**Calculated maximum zone-centre phonon frequency without LO shift and elastic constant C33 of crystals that contain hafnium**

The following table gives calculated maximum zone-centre phonon frequency without LO shift and elastic constant C33 for 9 crystals that contain hafnium. The calculations used PET-OMat-S as implemented in UPET 0.3.1.

```
crystal,structure,"max. phonon at Γ, no LO shift (cm⁻¹)",C33 (GPa)
HfTi2C2N,P-3m1,664.0,458.28
Hf2WMo2C5,R-3m,669.4,456.55
ZrHfTi2Mo8,P3m1,325.4,265.42
Hf8Al4CN3,P-3m1,621.9,245.13
ZrHfPd6,P4/mmm,204.6,242.64
HfFePd6,P4/mmm,202.8,225.29
HfTiGe,P4/nmm,246.0,212.48
Hf3Ga2W3,R32,222.0,159.69
Ba2HfSe2S2,I4/mmm,324.4,90.49
```

Among the crystals listed, Hf2WMo2C5 has the highest maximum zone-centre phonon frequency without LO shift, at 669.4 cm⁻¹, and HfFePd6 the lowest maximum zone-centre phonon frequency without LO shift, at 202.8 cm⁻¹. A higher maximum zone-centre phonon frequency without LO shift tends to go with a higher elastic constant C33, although not in every case. Ba2HfSe2S2 has a higher maximum zone-centre phonon frequency without LO shift than ZrHfPd6 (324.4 cm⁻¹ against 204.6 cm⁻¹), yet its elastic constant C33 is lower, at 90.49 GPa against 242.64 GPa. The tendency is also broken by Hf3Ga2W3 and HfFePd6, since the higher maximum zone-centre phonon frequency without LO shift belongs to Hf3Ga2W3 (222.0 cm⁻¹, against 202.8 cm⁻¹ for HfFePd6) while Hf3Ga2W3 has the lower elastic constant C33 (159.69 GPa, against 225.29 GPa). A mean maximum zone-centre phonon frequency without LO shift of 651.8 cm⁻¹ applies to the 3 crystals that contain carbon, while the rest average 254.2 cm⁻¹.